Results for films with (11-20) faces: band gap, ionisation energy and electron affinity

This table gathers calculated values of the band gap, ionisation energy and electron affinity for 10 films with (11-20) faces. All of them come from PBE+D3(BJ) calculations run in GPAW 26.7.0. Structural relaxation was carried out earlier with PBEsol, and the relaxed structures served as input for these calculations.

| crystal | crystal structure | film | band gap (eV) | ionisation energy (eV) | electron affinity (eV) |
|---|---|---|---|---|---|
| NaSbTe2(11-20) | R-3m | 10.9 Å | 0.553 | 4.507 | 4.0 |
| SnC(11-20) | wurtzite | 8.9 Å, H-capped | 2.345 | 4.572 | 2.2 |
| In2SbAs(11-20) | R3m | 6.7 Å | 0.285 | 4.609 | 4.3 |
| AlGaSbP(11-20) | P3m1 | 8.2 Å | 1.234 | 5.052 | 3.8 |
| CdSiP2(11-20) | R3m | 7.8 Å | 0.527 | 5.145 | 4.6 |
| GaInAsN(11-20) | P3m1 | 3.7 Å | 1.985 | 5.207 | 3.2 |
| ZnPbPN(11-20) | P3m1 | 3.8 Å | 0.608 | 5.327 | 4.7 |
| ZnCdTeSe(11-20) | P3m1 | 8.5 Å | 1.619 | 5.437 | 3.8 |
| InAgSe2(11-20) | P3m1 | 8.6 Å | 0.847 | 5.486 | 4.6 |
| RbKCl2(11-20) | R-3m | 11.3 Å | 4.320 | 5.698 | 1.4 |

As a broad tendency, the crystals with a larger electron affinity are the ones with a smaller band gap, though not in every case. One exception is ZnPbPN(11-20) compared with In2SbAs(11-20). Although the electron affinity of ZnPbPN(11-20) is larger, at 4.7 eV against 4.3 eV, its band gap of 0.608 eV is larger than the 0.285 eV of In2SbAs(11-20).

The 3 crystals that contain antimony have a mean band gap of 0.691 eV, while the remaining crystals average 1.750 eV. Of the crystals in the table, RbKCl2(11-20) has the largest band gap, at 4.320 eV, and In2SbAs(11-20) the smallest band gap, at 0.285 eV.